For 12 crystals of space group P-3m1, we worked out the product of resistivity and mean free path, phonon-limited resistivity at 300 K and formation energy. The method was r2SCAN, and the program was the unnamed code. The table shows the values.

| crystal | resistivity × mean free path (×10⁻¹⁶ Ω m²) | resistivity from phonons at 300 K (μΩ cm) | formation energy (eV/atom) |
|---|---|---|---|
| Al2Cu | 10.089 | 4.9 | -0.10 |
| CoAuSn2 | 10.315 | 11.3 | -0.04 |
| W2Mo | 7.781 | 5.2 | 0.00 |
| HfTaC2 | 13.013 | 34.9 | -0.52 |
| Al3NiCu2 | 12.301 | 6.3 | -0.38 |
| Y3Mg2Zn | 13.953 | 52.4 | -0.19 |
| Ir3Si2 | 12.891 | 3.9 | -0.68 |
| VWC2 | 8.044 | 31.1 | -0.15 |
| AlGa2Co2 | 8.436 | 18.0 | -0.24 |
| TiAg | 18.851 | 110.8 | 0.06 |
| Y3Mg2Al | 18.652 | 40.2 | -0.26 |
| Ti2VC3 | 12.883 | 33.9 | -0.90 |

TiAg has the largest product of resistivity and mean free path in the table, at 18.851 ×10⁻¹⁶ Ω m². W2Mo has the smallest product of resistivity and mean free path, at 7.781 ×10⁻¹⁶ Ω m². There is a trend in the table. Crystals with a higher phonon-limited resistivity at 300 K tend to have a larger product of resistivity and mean free path. Compare VWC2 with Ir3Si2. The phonon-limited resistivity at 300 K is higher for VWC2 (31.1 μΩ cm) than for Ir3Si2 (3.9 μΩ cm). But the product of resistivity and mean free path of VWC2 (8.044 ×10⁻¹⁶ Ω m²) is smaller than that of Ir3Si2 (12.891 ×10⁻¹⁶ Ω m²).